Poisson's ratio and shear modulus, crystals of space group P2_1/m

Calculated with PET-OMat-S in UPET: Poisson's ratio and shear modulus for 15 crystals of space group P2_1/m.

| crystal | Poisson's ratio | shear modulus (GPa) |
|---|---|---|
| K6InAs3 | 0.34 | 4 |
| Ag3PbP7 | 0.26 | 24 |
| TiPdSi2 | 0.36 | 41 |
| NiPdGe2 | 0.34 | 45 |
| NiRuGe2 | 0.33 | 57 |
| PdPtSi2 | 0.32 | 65 |
| Y2TiCuO6 | 0.31 | 66 |
| AlCo2Ni | 0.29 | 78 |
| Co2NiPd | 0.30 | 83 |
| TaVNi6 | 0.32 | 88 |
| ZrHfRuN3 | 0.29 | 115 |
| Nb2CrMoN2 | 0.28 | 138 |
| MnCoB2 | 0.26 | 151 |
| HfTiB2 | 0.17 | 155 |
| Hf2VC3 | 0.22 | 171 |

Of all entries, TiPdSi2 has the highest Poisson's ratio, 0.36, and HfTiB2 the lowest Poisson's ratio, 0.17. Poisson's ratio tends to be lower where shear modulus is higher. TaVNi6 and Ag3PbP7 go against this: TaVNi6 has the higher shear modulus (88 GPa against 24 GPa) but the higher Poisson's ratio (0.32 against 0.26). The 3 crystals that contain hafnium have a mean Poisson's ratio of 0.23, the rest 0.31.

These calculations do not show whether all of these crystals can be made. Some exist only on paper.